**Computed values of maximum gap near the Fermi level, change in volume per atom and maximum atomic spin moment for point defects in crystals that contain magnesium**

For 16 point defects in crystals that contain magnesium, the maximum gap near the Fermi level, change in volume per atom and maximum atomic spin moment were calculated with r2SCAN in VASP, and the results are collected in the following table.

| crystal | crystal structure | defect | max. gap near the Fermi level (eV) | change in volume (%) | max. spin moment of an atom (μB) |
|---|---|---|---|---|---|
| MgO2 | Pa-3 | Y-doped, cell of 48 atoms | 3.25 | 3.0 | 0.076 |
| Mg2AlIN2 | I-4m2 | Li-doped, cell of 30 atoms | 2.47 | -0.8 | 0.125 |
| MgTe | wurtzite | In-doped, cell of 36 atoms | 1.66 | 1.2 | 0.227 |
| MgMoO4 | P2/c | V-doped, cell of 24 atoms | 2.51 | -1.2 | 0.250 |
| CaMgFeH6 | F-43m | Al-doped, cell of 36 atoms | 1.39 | 3.8 | 0.258 |
| Mg4AsBr3Cl2 | P-62m | Se-doped, cell of 30 atoms | 1.31 | 1.0 | 0.287 |
| MgInBr3 | Pnma | 4.17% Te | 1.20 | 0.8 | 0.296 |
| SrMg2N2 | P4mm | C-doped, cell of 40 atoms | 0.80 | 1.0 | 0.320 |
| MgZn4S5 | R3m | 6.67% P | 1.66 | 0.6 | 0.324 |
| MgS | P6_3mc | P-doped, cell of 48 atoms | 2.85 | 0.5 | 0.328 |
| KMgF3 | cubic perovskite | 25% Bi | 3.93 | 15.0 | 0.537 |
| MgZrTiO5 | Amm2 | 5% N | 1.43 | 0.8 | 0.542 |
| KNaMg2F6 | P4/mmm | 8.33% O | 5.48 | 1.2 | 0.732 |
| MgRh2O4 | spinel | Cr-doped, cell of 28 atoms | 1.54 | -1.0 | 2.863 |
| MgMnO3 | R-3 | Sn-doped, cell of 40 atoms | 1.85 | 2.8 | 3.395 |
| MgZnO2 | Cm | 25% Fe | 1.08 | 0.5 | 3.578 |

At one end of the range lies KMgF3 with 25% Bi, with a change in volume per atom of 15.0 %, and at the other end lies V-doped MgMoO4, with a change in volume per atom of -1.2 %. For these crystals, knowledge of the maximum gap near the Fermi level gives no clear indication of the change in volume per atom.